Calculated volume per atom, formation energy and band gap for crystals that contain chlorine

Calculations with PBE+D2 in Quantum ESPRESSO 7.5 were carried out for 7 crystals that contain chlorine, and the resulting volume per atom, formation energy and band gap are collected in the table.

| crystal | structure | volume per atom (Å³) | formation energy (eV/atom) | band gap (eV) |
|---|---|---|---|---|
| SrCl2 | fluorite | 29.2 | -2.63 | 5.2 |
| MnCl2 | fluorite | 21.3 | -0.83 | 1.9 |
| MnCl2 | CdI2 type | 22.7 | -1.15 | 1.7 |
| NaCl | P6_3/mmc | 28.1 | -1.93 | 4.7 |
| KSr2AsCl2 | P-6m2 | 31.9 | -1.78 | 0.6 |
| NaCl | rock salt | 22.6 | -2.02 | 5.1 |
| MnCl2 | R-3m | 22.7 | -1.15 | 1.6 |

Where a crystal has a larger band gap than another, its formation energy is in most cases lower. A counterexample is given by MnCl2 (fluorite) and KSr2AsCl2. Although MnCl2 (fluorite) has the larger band gap (1.9 eV against 0.6 eV), a higher formation energy is obtained for it (-0.83 eV/atom against -1.78 eV/atom). The highest formation energy in the table is found for MnCl2 (fluorite) (-0.83 eV/atom), and the lowest formation energy for SrCl2 (-2.63 eV/atom). The mean formation energy is -1.04 eV/atom for the 3 crystals that contain manganese and -2.09 eV/atom for all others in the table.